## Crystals that contain strontium: minimum direct gap and formation energy

Calculated with PBE in ABINIT 10.8.3, the minimum direct gap and formation energy of 13 crystals that contain strontium are summarized in the following table. From the formula alone, the mean atomic mass is fixed, so it is not a computed result.

\begin{tabular}{lrrrr}
\hline
crystal & structure & minimum direct gap (eV) & formation energy (eV/atom) & mean atomic mass (u) \\
\hline
SrF2 & rutile & 6.262 & -3.85 & 42 \\
SrF2 & Pmc2\_1 & 6.296 & -3.74 & 42 \\
Sr2ZrHfO6 & P4mm & 3.771 & -3.26 & 54 \\
SrZrO3 & Imma & 3.670 & -3.26 & 45 \\
Sr2HfTiO6 & Fm-3m & 2.546 & -3.22 & 50 \\
Sr2HfTiO6 & Amm2 & 3.255 & -3.21 & 50 \\
Sr2ZrTiO6 & Pmm2 & 2.875 & -3.17 & 41 \\
Ba2SrTi3O9 & P4mm & 2.434 & -3.11 & 43 \\
SrTiAl2O6 & I-42m & 1.665 & -2.78 & 29 \\
SrTi2PbO6 & Pmm2 & 2.905 & -2.72 & 49 \\
SrSnO3 & Imma & 1.662 & -2.16 & 51 \\
SrSn2PbO6 & Fm-3m & 1.017 & -1.69 & 63 \\
Sr2NCl & R-3m & 1.959 & -1.46 & 56 \\
\hline
\end{tabular}

With few exceptions, the minimum direct gap is smaller where the formation energy is higher. One departure from this trend involves SrTi2PbO6 and Sr2HfTiO6 (Fm-3m): although the formation energy of SrTi2PbO6 is higher (-2.72 eV/atom versus -3.22 eV/atom), its minimum direct gap, 2.905 eV, is larger than that of Sr2HfTiO6 (Fm-3m), 2.546 eV. For the 10 entries that contain oxygen, the mean minimum direct gap is 2.580 eV, against 4.839 eV for the others.